For 9 crystals of two elements, the band gaps were calculated with evGW0@r2SCAN in VASP 6.6.1, and the results are collected below. The calculations use crystal structures that had already been relaxed with another method, r2SCAN. The mean atomic mass needs no calculation of the crystal, since it follows from the formula alone.

| crystal | structure | mean atomic mass (u) | band gap (eV) |
|---|---|---|---|
| CaO | rock salt | 28.0 | 6.36 |
| Ga2O3 | R-3c | 37.5 | 5.17 |
| HfO2 | Pnma | 70.2 | 4.98 |
| In2O3 | C2/m | 55.5 | 2.37 |
| CdP2 | Pna2_1 | 58.1 | 2.20 |
| MgTe | rock salt | 76.0 | 1.50 |
| Si4Ge | C2/m | 37.0 | 1.02 |
| Ag2Te | Cmcm | 114.4 | 0.60 |
| Mg2Si | antifluorite | 25.6 | 0.58 |

In this table, the mean atomic mass and the band gap show no clear relation to each other. The comparison of Ga2O3 with Si4Ge shows that a similar mean atomic mass (37.5 u and 37.0 u) does not imply a similar band gap (5.17 eV and 1.02 eV). At 6.36 eV, the band gap of CaO is the largest in the table. At the other end stands Mg2Si, whose band gap of 0.58 eV is the smallest. If we separate the 4 crystals that contain oxygen from the rest, their mean band gap is 4.72 eV, compared with 1.18 eV for the rest.